The table lists transverse speed of sound, mean nearest-neighbour distance and shear modulus for 8 crystals of space group R3m, calculated with PET-MAD-S 1.6 in UPET 0.3.1. The calculations describe the crystals as given, but they cannot show whether each one can be made, and some have so far existed only on paper.

```
crystal      transverse speed of sound (km/s)  mean nearest-neighbour distance (Å)  shear modulus (GPa)
Cs2SnBr3Cl3                             1.145                                 2.81                  5.1
AlCuTe2                                 2.057                                 2.57                 22.1
V6BiSb3                                 2.186                                 2.67                 38.7
InBBiAs                                 2.290                                 2.29                 36.3
Al4Sb3As                                2.703                                 2.59                 29.9
NbVSiC                                  3.927                                 2.22                 92.3
B4SbAs2P                                4.737                                 2.05                113.0
TiAlN2                                  5.215                                 1.92                103.0
```

As a rule, though not without exceptions, the mean nearest-neighbour distance is smaller for crystals whose transverse speed of sound is higher. The comparison of V6BiSb3 with AlCuTe2 runs against the tendency: the transverse speed of sound of V6BiSb3 is higher (2.186 km/s against 2.057 km/s), whereas its mean nearest-neighbour distance is larger (2.67 Å against 2.57 Å). Among these crystals, TiAlN2 has the highest transverse speed of sound, 5.215 km/s, and Cs2SnBr3Cl3 has the lowest, 1.145 km/s.